## Calculated density and minimum direct gap for crystals of space group P4mm

This brief covers 21 crystals of space group P4mm. Their density and minimum direct gap were calculated with PBEsol, run in VASP 6.6.1.

```
crystal     density (g/cm³)  minimum direct gap (eV)
CaHfO3                  6.5                     4.01
KInBrCl                 4.0                     2.72
Hf2SnPb3O9              9.9                     2.59
CaTi3Pb2O9              6.7                     2.58
NaNbO3                  4.4                     2.57
SrCaTi2O6               4.5                     2.40
ScBiO3                  7.0                     2.24
BaZrTiSnO6              6.0                     1.95
BaCa2AsP                3.0                     1.81
AgNbO3                  6.7                     1.63
Zn3Se2                  4.4                     1.50
TiPbSO2                 6.5                     1.40
K2Mg2SbP                2.8                     1.17
MgHfS3                  4.0                     1.13
Sr2TaGaN4               6.7                     0.98
ScAl2GaN4               5.0                     0.65
NaLiCu2Se2              5.0                     0.31
BaZrS2F2                5.3                     0.20
Ta3VO10                 5.0                     0.19
TaNb2VO10               3.8                     0.19
WMoO6                   5.6                     0.16
```

The largest minimum direct gap belongs to CaHfO3 and the smallest minimum direct gap to WMoO6. Sorting by minimum direct gap does not bring the density into any clear order. Hf2SnPb3O9 (2.59 eV) and NaNbO3 (2.57 eV) differ little in minimum direct gap. Their density, however, is 9.9 g/cm³ and 4.4 g/cm³ respectively.